### Outward shift of the neighbours, maximum shift of a host atom and density of states near the Fermi level across a set of point defects in crystals that contain niobium

Below are outward shift of the neighbours, maximum shift of a host atom and density of states near the Fermi level for 12 point defects in crystals that contain niobium. Every value is a calculated result. The calculations used r2SCAN and were run in VASP.

| crystal | crystal structure | defect | mean outward shift of neighbours (Å) | max. shift of a host atom (Å) | DOS within 0.4 eV of the Fermi level (states/eV per atom) |
|---|---|---|---|---|---|
| TaNbN | P31m | Nb vacancy, cell of 26 atoms | 0.056 | 0.1 | 0.36 |
| Nb2PtRu | P4/mmm | Nb-on-Pt antisite, cell of 32 atoms | 0.073 | 0.3 | 0.72 |
| HfTa2Nb3N6 | Amm2 | Nb vacancy (site 1 of 3), cell of 23 atoms | 0.069 | 0.1 | 0.25 |
| ZrTaNb2N4 | P-6m2 | Zr-on-Nb antisite, cell of 32 atoms | 0.038 | 0.0 | 0.26 |
| TiNbB4 | P6/mmm | Nb vacancy, cell of 23 atoms | −0.038 | 0.0 | 0.17 |
| TiNbAl6 | C2/m | Al vacancy (next to 8 Al, 1 Nb and 3 Ti), cell of 23 atoms | −0.030 | 0.1 | 0.45 |
| ZrNbCN | R3m | Zr vacancy, cell of 27 atoms | 0.064 | 0.2 | 0.25 |
| NbO | Pm-3m | O vacancy, cell of 23 atoms | −0.093 | 0.1 | 0.38 |
| Nb6AlGa | Pm-3 | Al vacancy, cell of 31 atoms | 0.017 | 0.0 | 1.20 |
| HfNbC2 | P4/mmm | Hf vacancy, cell of 31 atoms | 0.050 | 0.1 | 0.25 |
| TiNbAlC | P-3m1 | Al vacancy, cell of 31 atoms | −0.003 | 0.1 | 0.42 |
| Ti3NbC2 | Imm2 | Ti vacancy (site 3 of 3), cell of 23 atoms | 0.056 | 0.1 | 0.57 |

No clear tendency links the maximum shift of a host atom to the density of states near the Fermi level in these data. For the Al vacancy in Nb6AlGa, the density of states near the Fermi level is 1.20 states/eV per atom. No other crystal in the table reaches this value. At the other end, the Nb vacancy in TiNbB4 has the lowest density of states near the Fermi level, 0.17 states/eV per atom. Consider the 3 crystals that contain aluminium. Their density of states near the Fermi level averages 0.69 states/eV per atom. The remaining crystals average 0.36 states/eV per atom.